Elastic constant C11, formation energy and elastic constant C12 of crystals that contain bismuth

The elastic constant C11, formation energy and elastic constant C12 of 11 crystals that contain bismuth were calculated with PET-OMAD-S in UPET 0.3.1, and the results are collected in the following table.

| crystal | C11 (GPa) | formation energy (eV/atom) | C12 (GPa) |
|---|---|---|---|
| BaLiBi (P6_3/mmc) | 59.0 | -0.8666 | 11.00 |
| Lu2Pt2BiSb (R3m) | 165.2 | -1.0556 | 67.95 |
| Ca2Bi (I4/mmm) | 57.6 | -0.8103 | 15.88 |
| B6Bi (R-3m) | 330.9 | 0.1567 | 125.77 |
| InBiS2 (P3m1) | 16.3 | -0.1184 | 19.89 |
| CaZn2BiAs (P3m1) | 84.4 | -0.4196 | 37.53 |
| AgBiTe2 (R-3m) | 77.0 | -0.1394 | 35.35 |
| Mg3Bi (Cu3Au type) | 63.2 | -0.1523 | 34.04 |
| GaAuBi2 (P4/mmm) | 78.4 | 0.0766 | 69.86 |
| InCuAu2Bi (P3m1) | 114.3 | -0.0068 | 92.27 |
| Rb2AgBiBr6 (P4/mmm) | 54.2 | -1.1457 | 12.32 |

With 330.9 GPa, B6Bi has the highest elastic constant C11 of all entries, whereas the elastic constant C11 of InBiS2, 16.3 GPa, is the lowest. A higher elastic constant C12 is, for most entries, accompanied by a higher elastic constant C11. Compared with BaLiBi, InBiS2 combines a higher elastic constant C12 (19.89 GPa versus 11.00 GPa) with a lower elastic constant C11 (16.3 GPa versus 59.0 GPa), contrary to the tendency stated above.